Films that contain oxygen, calculated ionisation energy, surface energy, minimum direct gap and electron affinity

Using GPAW with PBEsol, we computed the ionisation energy, surface energy, minimum direct gap and electron affinity of 15 films that contain oxygen. The table gives the values.

| crystal | crystal structure | film | ionisation energy (eV) | surface energy (J/m²) | minimum direct gap (eV) | electron affinity (eV) |
|---|---|---|---|---|---|---|
| Mg2CdO3(110) | I4/mmm | 4.4 Å | 4.641 | 0.74 | 2.21 | 3.24 |
| ZrO2(001) | P4_2/mnm | 4.9 Å | 4.678 | 2.19 | 2.50 | 2.18 |
| SrSO3(010) | P2_1/m | 13.1 Å | 5.849 | 0.58 | 3.84 | 2.01 |
| ZnCdO2(11-20) | P3m1 | 5.1 Å | 5.859 | 0.83 | 1.12 | 4.74 |
| NaNO2(010) | Imm2 | 13.6 Å | 6.190 | 0.34 | 2.00 | 4.25 |
| SiGeN2O(001) | P2_1 | 14.4 Å | 6.539 | 1.61 | 3.04 | 3.75 |
| HfZnO3(11-20) | R3c | 5.3 Å | 6.582 | 1.42 | 2.82 | 3.85 |
| Al2O3(11-20) | R3m | 6.0 Å | 6.729 | 1.22 | 4.05 | 2.69 |
| MgTiO3(11-20) | R-3 | 7.6 Å | 6.877 | 1.42 | 2.90 | 4.02 |
| TiO2(001) | Pbcn | 12.2 Å | 6.905 | 1.25 | 2.47 | 4.44 |
| PbSbAsO6(11-20) | P312 | 10.3 Å | 7.171 | 0.86 | 2.49 | 4.68 |
| SnSiO4(100) | Pmn2_1 | 5.9 Å | 7.538 | 1.02 | 1.43 | 6.13 |
| Zn2SiO4(110) | I-42d | 7.5 Å | 7.662 | 1.01 | 2.39 | 5.31 |
| SiGeO4(010) | P2_1/c | 8.6 Å | 8.437 | 1.16 | 3.01 | 5.43 |
| SiO2(100) | rutile | 18.9 Å | 8.511 | 1.31 | 4.55 | 3.96 |

At the top of the range for electron affinity was SnSiO4(100) with 6.13 eV. At the bottom was SrSO3(010) with 2.01 eV. Crystals with a higher ionisation energy mostly had a larger electron affinity as well, though not in every case. An exception to this was found in SiO2(100) compared with ZnCdO2(11-20): 8.511 eV against 5.859 eV for the ionisation energy, which is higher for SiO2(100), but 3.96 eV against 4.74 eV for the electron affinity, which is smaller for SiO2(100). For the 5 crystals that contain silicon, the mean electron affinity came to 4.92 eV, compared with 3.61 eV for the others.